## Point defects in crystals that contain tantalum and their distance to the site's neighbours and change in volume per atom

The table lists the distance to the site's neighbours and change in volume per atom of 18 point defects in crystals that contain tantalum, calculated with PET-MAD-S 1.6 in UPET 0.3.1.

| crystal | crystal structure | defect | mean distance to neighbours (Å) | change in volume (%) |
|---|---|---|---|---|
| HfTaNbC3 | Imm2 | 16.7% N | 2.30 | -0.28 |
| Ta2Nb2P3N | C2 | 16.7% Si | 2.48 | 1.00 |
| TaAu3Te2S2 | Cmm2 | Mo-doped, −0.8% biaxial strain in the (010) plane, cell of 32 atoms | 2.31 | -0.33 |
| TaB2 | P6/mmm | 6.25% P, +0.75% biaxial strain in the (0001) plane | 1.92 | 2.77 |
| Ta3NbSi4C8 | P3m1 | 25% Sb | 2.45 | 9.60 |
| TiTaAlC | P-3m1 | Zn-doped, cell of 32 atoms | 2.97 | -0.11 |
| TaNb2C3 | P-3m1 | Sb-doped, cell of 24 atoms | 2.30 | 1.50 |
| Ta | bcc | 1.85% Y | 2.98 | 0.82 |
| BaTaS3 | P6_3/mmc | 16.7% Nb | 2.50 | 0.04 |
| TaNbN2 | P3m1 | 11.1% Mo | 2.20 | -0.27 |
| HfTaC2 | R-3m | F-doped, cell of 28 atoms | 2.47 | 1.47 |
| TiTaAl2 | Pmmm | Nb-doped, cell of 32 atoms | 2.85 | 0.06 |
| TiTaAl6 | Cmmm | Mg-doped, cell of 32 atoms | 2.88 | 1.46 |
| TaMo | Cmmm | 6.25% Mn | 2.75 | -0.99 |
| Ta2Nb3N5 | Amm2 | 10% C | 2.22 | 0.73 |
| Ta2NbGe6 | C222 | As-doped, cell of 36 atoms | 2.80 | 0.13 |
| TaNbP2 | Imm2 | 11.1% Hf | 2.58 | 0.66 |
| TaNbCN | Pm | 12.5% O | 2.27 | -0.45 |

Across the table, the change in volume per atom spans from -0.99 % for TaMo with 6.25% Mn up to 9.60 % for Ta3NbSi4C8 with 25% Sb. In this table, the change in volume per atom and the distance to the site's neighbours show no clear relation.